A table of films with (110) faces and their electron affinity, minimum direct gap and ionisation energy

This table collects 9 films with (110) faces together with their electron affinity, minimum direct gap and ionisation energy. The values come from calculations with r2SCAN+D3(BJ), run in GPAW. The crystal structures themselves come from an earlier relaxation with PBEsol, a separate method.

<table>
<tr><th>crystal</th><th>crystal structure</th><th>film</th><th>electron affinity (eV)</th><th>minimum direct gap (eV)</th><th>ionisation energy (eV)</th></tr>
<tr><td>BP(110)</td><td>zinc blende</td><td>11.2 Å</td><td>5.3</td><td>1.4</td><td>5.7</td></tr>
<tr><td>InN(110)</td><td>zinc blende</td><td>7.1 Å</td><td>4.7</td><td>0.8</td><td>5.5</td></tr>
<tr><td>Cd2SeS(110)</td><td>–</td><td>9 Å, S at the surface</td><td>4.3</td><td>1.8</td><td>6.1</td></tr>
<tr><td>CdSe(110)</td><td>–</td><td>9 Å, Se at the surface</td><td>4.2</td><td>1.8</td><td>6.0</td></tr>
<tr><td>GaSb(110)</td><td>zinc blende</td><td>13.0 Å</td><td>4.0</td><td>1.1</td><td>4.7</td></tr>
<tr><td>ZnSe(110)</td><td>zinc blende</td><td>15.9 Å</td><td>3.7</td><td>2.2</td><td>5.9</td></tr>
<tr><td>NaCl(110)</td><td>rock salt</td><td>7.9 Å</td><td>1.5</td><td>5.2</td><td>6.6</td></tr>
<tr><td>CsBr(110)</td><td>CsCl type</td><td>9.0 Å</td><td>0.8</td><td>4.7</td><td>5.4</td></tr>
<tr><td>BaO(110)</td><td>rock salt</td><td>11.7 Å</td><td>0.7</td><td>2.2</td><td>2.7</td></tr>
</table>

There is a tendency here: a larger minimum direct gap usually goes along with a smaller electron affinity. The trend is not followed by Cd2SeS(110) and GaSb(110). The minimum direct gap of Cd2SeS(110) is larger (1.8 eV, against 1.1 eV for GaSb(110)), while the electron affinity of Cd2SeS(110), at 4.3 eV, is larger than the 4.0 eV of GaSb(110). We find the same kind of exception for NaCl(110) and BaO(110). With 5.2 eV, NaCl(110) has the larger minimum direct gap, while BaO(110) has 2.2 eV. The electron affinity of NaCl(110), however, is larger: 1.5 eV against 0.7 eV for BaO(110). The largest minimum direct gap belongs to NaCl(110) (5.2 eV), and the smallest to InN(110) (0.8 eV).